For this exercise we calculated the formation energy, minimum direct gap and effective electron mass of 9 crystals that contain fluorine with r2SCAN, using GPAW, and collected the results in the table. Unlike the other values, the mean atomic mass needs no calculation beyond the formula.

| crystal | mean atomic mass (u) | formation energy (eV/atom) | minimum direct gap (eV) | electron mass (mₑ) |
|---|---|---|---|---|
| NaBF4 (Cmcm) | 18.30 | −3.1631 | 9.3 | 0.628 |
| KHF2 (I4/mcm) | 19.53 | −2.4221 | 8.1 | 0.573 |
| K3SiF7 (P4/mbm) | 25.31 | −3.2908 | 7.2 | 0.548 |
| KGaF4 (I-4m2) | 30.80 | −2.8395 | 6.2 | 0.659 |
| BaMgCl2F2 (Cm) | 45.09 | −3.2367 | 5.7 | 0.922 |
| Cs2ClF (R-3m) | 80.07 | −2.5252 | 5.6 | 0.421 |
| In2SnF6 (Fm-3m) | 51.37 | −2.3000 | 3.5 | 0.572 |
| ScAgF4 (R-3m) | 38.14 | −3.1692 | 3.0 | 0.645 |
| NaAgF2 (P3m1) | 42.21 | −2.0309 | 1.4 | 0.674 |

In most cases, the crystal with the higher mean atomic mass has the smaller minimum direct gap. Cs2ClF and NaAgF2 go against this. The mean atomic mass is higher for Cs2ClF (80.07 u) than for NaAgF2 (42.21 u), whereas the minimum direct gap of Cs2ClF, 5.6 eV, is larger than that of NaAgF2, 1.4 eV. A second exception is BaMgCl2F2 compared with ScAgF4: the mean atomic mass of BaMgCl2F2 is higher (45.09 u against 38.14 u), yet its minimum direct gap is larger (5.7 eV against 3.0 eV).